# Carbon interstitials in crystals that contain ruthenium and their defect formation energy and density of states near the Fermi level

We calculated the defect formation energy and density of states near the Fermi level of 6 carbon interstitials in crystals that contain ruthenium with r2SCAN, using VASP. The results are given in the table.

| crystal | crystal structure | defect | defect formation energy (eV) | DOS within 0.4 eV of the Fermi level (states/eV per atom) |
|---|---|---|---|---|
| RuReB4 | P-6m2 | C interstitial, cell of 25 atoms | 5.45 | 0.22 |
| RuB2 | Pmmn | C interstitial, cell of 25 atoms | 5.47 | 0.25 |
| Al4CuRu | P4/mmm | C interstitial, cell of 25 atoms | 0.86 | 0.31 |
| Al6Co3NiRu2 | Pmmm | C interstitial, cell of 25 atoms | 2.74 | 0.31 |
| AlRu | CsCl type | C interstitial, cell of 33 atoms | 1.17 | 0.55 |
| V15Ru | Pm-3m | C interstitial, cell of 33 atoms | -0.87 | 1.23 |

The C interstitial in V15Ru has the highest density of states near the Fermi level, at 1.23 states/eV per atom, and the C interstitial in RuReB4 the lowest, at 0.22 states/eV per atom. Crystals with a higher density of states near the Fermi level mostly have a lower defect formation energy. The tendency does not hold for the C interstitial in RuB2 and the C interstitial in RuReB4. Although the density of states near the Fermi level of the C interstitial in RuB2 is higher (0.25 states/eV per atom against 0.22 states/eV per atom), its defect formation energy is higher (5.47 eV against 5.45 eV).